# Computed density and lattice parameter a for a set of crystals of space group I-42m that contain sulfur

For 12 crystals of space group I-42m that contain sulfur, the table reports density and lattice parameter a as obtained from calculations with PET-OMAD-S. These calculations were carried out in UPET. The column of mean atomic masses is derived from the formulas, not from the calculations.

```
crystal     mean atomic mass (u)  density (g/cm³)   a (Å)
Li4Cu3AgS4                 37.88            4.280  5.6357
Cu3SbS4                    55.08            4.828  5.3381
Pt4TeS3                   125.51           10.289  5.0656
ZnAu2SiS4                  76.96            6.378  5.2979
MgZn3S4                    43.59            3.615  5.4328
Zn2AlCuS4                  43.69            3.894  5.3084
Hf3TiS8                    69.98            5.940  6.0851
Hf3SnS8                    75.89            6.281  6.1274
BaSrPb2S6                  83.17            4.944  6.9488
Cd4TeSeS2                  90.04            5.389  6.0550
BaLi2GeS4                  44.01            3.334  6.6046
Li4CuAg3S4                 45.26            4.582  5.8046
```

The lattice parameter a ranges from 5.0656 Å for Pt4TeS3 to 6.9488 Å for BaSrPb2S6. No systematic trend links the density to the lattice parameter a in this set.